Below are band gap and density of 11 crystals that contain oxygen. All values come from PBEsol calculations run in the unnamed code.

```
crystal	structure	band gap (eV)	density (g/cm³)
Hf6Al2O15	Cmm2	3.2	8.85
In2O3	R-3c	1.1	7.23
MgO2	Pnma	3.0	3.19
CuO2	fluorite	0.0	5.90
Zn4SO3	Cmc2_1	0.7	5.31
TiO	Pm-3m	0.0	4.85
MnO	rock salt	0.0	5.78
Ta2NO	Imma	0.0	15.20
CsC2O2	I4/mmm	0.0	4.60
SnO	rock salt	0.6	6.99
Hf3TiO8	Pm-3m	1.6	9.54
```

Knowing the band gap of a crystal here says little about its density. The density is highest for Ta2NO and lowest for MgO2, at 15.20 g/cm³ and 3.19 g/cm³.